Table of band gap on the k-point mesh, volume per atom and net spin moment per atom for crystals that contain manganese

This exercise uses 14 crystals that contain manganese. Their band gap on the k-point mesh, volume per atom and net spin moment per atom come from calculations with PBE+U in VASP. A gap below 0.1 eV counts as zero.

| crystal | structure | gap on the k-point mesh (eV) | volume per atom (Å³) | net moment per atom (μB) |
|---|---|---|---|---|
| MnRu2O6 | R-3m | 0.00 | 10.7 | 0.16 |
| Mn4Pb2O9F2 | C2/m | 0.00 | 12.0 | 0.71 |
| Ca5Mn4O12 | P-62m | 0.40 | 11.5 | 0.67 |
| Mn2SeO6 | P4_2/mnm | 0.47 | 10.7 | 0.89 |
| Y4Mn9O17 | P1 | 0.62 | 12.6 | 0.17 |
| Eu2MnGe2O7 | P-42_1m | 0.66 | 15.8 | 1.58 |
| MnGa2O5 | Cmcm | 0.77 | 11.2 | 0.38 |
| Sr2MnSn2O7 | P-42_1m | 1.01 | 17.7 | 0.00 |
| Mn3Fe9O16 | Pmm2 | 1.66 | 11.5 | 0.04 |
| LiMn2CoO6 | C2/m | 1.69 | 10.4 | 0.00 |
| Mn4Al6WO16 | I-4 | 3.14 | 14.3 | 0.00 |
| Rb2MnFeF6 | P4/mmm | 3.56 | 15.6 | 0.00 |
| Cs2MnZnF6 | P4/mmm | 3.69 | 16.4 | 0.00 |
| MnCO3 | R-3c | 4.02 | 10.7 | 0.00 |

Sort the crystals by net spin moment per atom. The band gap on the k-point mesh then mostly falls. So a larger net spin moment per atom tends to mean a smaller band gap on the k-point mesh. Eu2MnGe2O7 has a larger net spin moment per atom than MnRu2O6 (1.58 μB against 0.16 μB). Yet its band gap on the k-point mesh is larger: 0.66 eV against 0.00 eV.